Crystals that contain iron: mean nearest-neighbour distance and density

Below are 14 crystals that contain iron. We calculated their mean nearest-neighbour distance and density with PBEsol, using VASP 6.6.1. The mean atomic mass does not come from the calculations. You can get it from the formula alone.

\begin{tabular}{lrrr}
\hline
crystal & mean atomic mass (u) & mean nearest-neighbour distance (Å) & density (g/cm³) \\
\hline
TiFe2C (Heusler) & 43 & 2.3055 & 7.550 \\
Ba2TaFeO6 (Fm-3m) & 61 & 2.1772 & 7.587 \\
GaFeO3 (R-3) & 35 & 1.9333 & 5.828 \\
KSrFe4As4 (C2/m) & 65 & 2.4763 & 6.003 \\
LaFe2Pb2 (I4/mmm) & 133 & 2.7860 & 9.877 \\
Y2FeRuSi2 (P-4m2) & 65 & 2.5477 & 6.025 \\
InFeH2O4 (Amm2) & 30 & 1.5967 & 5.021 \\
Mn2FeSn (Ama2) & 71 & 2.4821 & 8.987 \\
FePt (R-3m) & 125 & 2.6589 & 15.405 \\
Al3FeNi4 (Cmmm) & 46 & 2.4494 & 6.691 \\
Fe2NiW2 (Cmmm) & 108 & 2.5284 & 14.528 \\
Ta2FeO6 (P4\_2/mnm) & 57 & 1.9920 & 8.282 \\
Fe2CoO3 (I4/mmm) & 36 & 2.0851 & 6.397 \\
Li3Fe3TeO8 (R-3m) & 30 & 2.0263 & 4.771 \\
\hline
\end{tabular}

Crystals with a larger mean nearest-neighbour distance tend to have a higher mean atomic mass as well. Compare TiFe2C (mean nearest-neighbour distance 2.3055 Å, mean atomic mass 43 u) with Ta2FeO6 (mean nearest-neighbour distance 1.9920 Å, mean atomic mass 57 u). TiFe2C has the larger mean nearest-neighbour distance, yet the lower mean atomic mass.